The table lists the minimum optical phonon frequency and volume per atom of 16 crystals of four elements, which we calculate with MACE-MPA-0 in MACE.

```
crystal	min. optical phonon at Γ (cm⁻¹)	volume per atom (Å³)
Al2GaBN4 (Cm)	-135	9.772
Mg4SiSnO8 (I-4)	104	12.923
La2HfNiO6 (P4/mmm)	-109	13.141
Ti4CoNi3Si4 (Pm)	118	13.222
LiAgSiO3 (Pmm2)	44	13.274
PrInPdO4 (I4mm)	-116	13.646
TiIrRuGe (P4mm)	90	14.407
NaScZr2O6 (Amm2)	-51	14.610
TiMnAsP (P3m1)	177	15.525
TiCuPtMo9 (P4mm)	37	15.549
MgCd2SnO4 (P3m1)	27	15.992
CeGaNi2As (I4mm)	48	16.743
CaLaBi2O6 (Fm-3m)	-292	16.899
KCu2AuO2 (Imm2)	-66	19.169
LaTiSe2N (I2_12_12_1)	45	20.144
La2AuPdSi4 (Amm2)	28	20.518
```

For these crystals, knowing the volume per atom tells us little about the minimum optical phonon frequency. The 5 crystals that contain titanium have a mean minimum optical phonon frequency of 93 cm⁻¹, and the others have one of -47 cm⁻¹.

In this table, a negative frequency stands for an imaginary one. An imaginary frequency shows that the structure is not stable in this form. The protocol does not test whether every crystal here can be made. Some are known only from calculations.